## Calculated substitution energy and maximum gap near the Fermi level of phosphorus-doped crystals that contain sulfur

The table lists the substitution energy and maximum gap near the Fermi level of 9 phosphorus-doped crystals that contain sulfur, calculated with PBE+D3(BJ) in GPAW.

| crystal | crystal structure | defect | substitution energy (eV) | max. gap near the Fermi level (eV) |
|---|---|---|---|---|
| Sb2TeSeS | R3m | P-doped, −1.5% biaxial strain in the (0001) plane, cell of 35 atoms | 1.23 | 0.33 |
| W4Se5S3 | Cm | P-doped, cell of 24 atoms | 1.77 | 0.52 |
| ZrS2 | CdI2 type | P-doped, cell of 27 atoms | 2.64 | 0.34 |
| Mo4Se7S | P3m1 | P-doped, cell of 36 atoms | 1.16 | 0.24 |
| MoSeS | P-6m2 | P-doped, cell of 36 atoms | 1.16 | 0.23 |
| WMoSeS3 | Pm | P-doped, cell of 24 atoms | 1.27 | 0.44 |
| Sb4Se3S3 | Pm | P-doped, cell of 40 atoms | 1.67 | 0.74 |
| Mo2TeSe2S | P3m1 | P-doped, cell of 24 atoms | 0.21 | 0.33 |
| W2Mo2Se7S | Pm | P-doped, cell of 24 atoms | 1.18 | 0.43 |

The maximum gap near the Fermi level ranges from 0.23 eV for P-doped MoSeS to 0.74 eV for P-doped Sb4Se3S3. The maximum gap near the Fermi level and the substitution energy tend to rise together across the table. P-doped WMoSeS3 and P-doped ZrS2 are one exception to this tendency: P-doped WMoSeS3 has the larger maximum gap near the Fermi level (0.44 eV against 0.34 eV), yet its substitution energy is lower (1.27 eV against 2.64 eV).